For 15 films with (100) faces, the table shows the maximum atomic spin moment and density of states near the Fermi level. These were obtained from PBEsol calculations in SIESTA 5.4.2. All structures had first been relaxed with PBE.

\begin{tabular}{lrrrr}
\hline
crystal & crystal structure & film & max. spin moment of an atom (μB) & DOS within 0.2 eV of the Fermi level (states/eV per atom) \\
\hline
NiPt(100) & C2/m & 13.1 Å & 0.8 & 1.7 \\
Ni3Pt2(100) & C2/m & 11.2 Å & 0.9 & 1.6 \\
Fe2Ru(100) & Fmmm & 7.2 Å & 3.0 & 1.4 \\
NiPt2Mo(100) & – & 9 Å, Ni at the surface & 0.0 & 1.2 \\
FeNi3(100) & I4/mmm & 7.1 Å & 3.1 & 1.2 \\
Fe2Ni3(100) & C2/m & 7.2 Å & 2.9 & 1.1 \\
MnFe6(100) & C2/m & 13.3 Å & 2.9 & 1.1 \\
FePt2Mo(100) & – & 9 Å, Fe at the surface & 3.0 & 1.0 \\
AlFe6AsN2(100) & I-42m & 5.2 Å & 2.1 & 1.0 \\
TiAu3(100) & I4/mmm & 4.3 Å & 0.5 & 0.9 \\
BaCoNiAs2(100) & I-4m2 & 8.1 Å & 0.0 & 0.7 \\
VO2(100) & P4\_2/mnm & 4.6 Å & 1.0 & 0.4 \\
TiVO4(100) & I-4m2 & 7.5 Å & 1.0 & 0.4 \\
NbVO4(100) & Imm2 & 6.0 Å & 1.6 & 0.4 \\
YTiO3(100) & Pnma & 11.4 Å & 0.8 & 0.3 \\
\hline
\end{tabular}

The data give no clear trend between the maximum atomic spin moment and the density of states near the Fermi level. The 6 crystals that contain iron have a mean maximum atomic spin moment of 2.8 μB. For the others, the mean is 0.7 μB.